**Calculated bulk modulus, volume per atom, shear modulus and Poisson's ratio for crystals that contain iron**

For 14 crystals that contain iron, bulk modulus, volume per atom, shear modulus and Poisson's ratio were calculated with SevenNet-0 in SevenNet 0.13.0. The table sums up what came out.

| crystal | bulk modulus (GPa) | volume per atom (Å³) | shear modulus (GPa) | Poisson's ratio |
|---|---|---|---|---|
| TiFeSb (half-Heusler) | 130.85 | 17.2 | 48.89 | 0.334 |
| Hf3Fe3Ge2Pb (P-62m) | 102.78 | 16.5 | 39.00 | 0.332 |
| FeHgPt2 (P4/mmm) | 131.41 | 16.2 | 13.40 | 0.451 |
| FeNiAuPt (Pmmm) | 182.87 | 14.2 | 47.97 | 0.379 |
| Mn2Fe2Co3Pt7 (P4mm) | 85.11 | 13.8 | 50.22 | 0.254 |
| MnIn4FeO8 (F-43m) | 127.69 | 13.6 | 40.53 | 0.356 |
| Fe2Co3Ni2Pt7 (P4mm) | 208.07 | 13.5 | 61.53 | 0.365 |
| MnFeNiPd (P4mm) | 92.06 | 13.0 | 47.84 | 0.279 |
| Al2FeRu (P4/mmm) | 144.72 | 12.9 | 69.97 | 0.292 |
| MnFeCoPt (Pmmm) | 204.14 | 12.4 | 63.70 | 0.359 |
| MnFeNi9Pt (Amm2) | 195.22 | 11.4 | 58.55 | 0.364 |
| Fe2Ni9Pt (Cmmm) | 215.04 | 11.3 | 58.43 | 0.375 |
| ScFeO3 (R3c) | 166.69 | 11.3 | 67.67 | 0.321 |
| FeNi3B4 (Cm) | 257.26 | 8.1 | 64.46 | 0.384 |

The largest volume per atom in the table belongs to TiFeSb, at 17.2 Å³, and the smallest to FeNi3B4, at 8.1 Å³. Sorting by volume per atom mostly sorts by shear modulus in reverse: crystals with a larger volume per atom generally show a lower shear modulus. Al2FeRu and Fe2Ni9Pt are a case where it does not hold. Al2FeRu has 12.9 Å³ for volume per atom and Fe2Ni9Pt has 11.3 Å³, yet the shear modulus of Al2FeRu is higher, at 69.97 GPa against 58.43 GPa. Close volume per atom values do not guarantee close shear modulus values. Hf3Fe3Ge2Pb and FeHgPt2 sit at 16.5 Å³ and 16.2 Å³ for volume per atom, but at 39.00 GPa and 13.40 GPa for shear modulus.